## Point defects in crystals that contain tungsten: calculated maximum atomic spin moment and gap between filled and empty levels

Using CP2K at the PBE level, the maximum atomic spin moment and gap between filled and empty levels were computed for 7 point defects in crystals that contain tungsten, and the table below reports them. The geometries entering the workflow had already been relaxed using r2SCAN, not the method of the property calculations.

| crystal | crystal structure | defect | max. spin moment of an atom (μB) | gap between filled and empty levels (eV) |
|---|---|---|---|---|
| Zn6WTeN8 | Pm | 6.25% C | 0.52 | 0.217 |
| K2WO4 | C2/m | W vacancy, cell of 27 atoms | 1.57 | 2.121 |
| Cu2WP2Cl2 | – | Nb-doped, sheet, cell of 28 atoms | 0.39 | 0.298 |
| GaCuW2O8 | P2 | 12.5% N | 0.68 | 1.341 |
| WMoSe2S2 | – | Bi-doped, sheet, cell of 36 atoms | 0.28 | 0.102 |
| WSeS | – | 14.3% Bi, sheet | 0.25 | 0.000 |
| WMoO6 | P4mm | O vacancy (next to 1 W), cell of 31 atoms | 0.00 | 0.000 |

For most pairs of crystals in the table, the one whose maximum atomic spin moment is larger also has the larger gap between filled and empty levels. One exception is Zn6WTeN8 with 6.25% C compared with Nb-doped Cu2WP2Cl2. Although the maximum atomic spin moment of Zn6WTeN8 with 6.25% C is larger, at 0.52 μB against 0.39 μB, its gap between filled and empty levels of 0.217 eV is smaller than the 0.298 eV of Nb-doped Cu2WP2Cl2. The 3 crystals that contain oxygen have a mean gap between filled and empty levels of 1.154 eV, while the remaining crystals average 0.154 eV.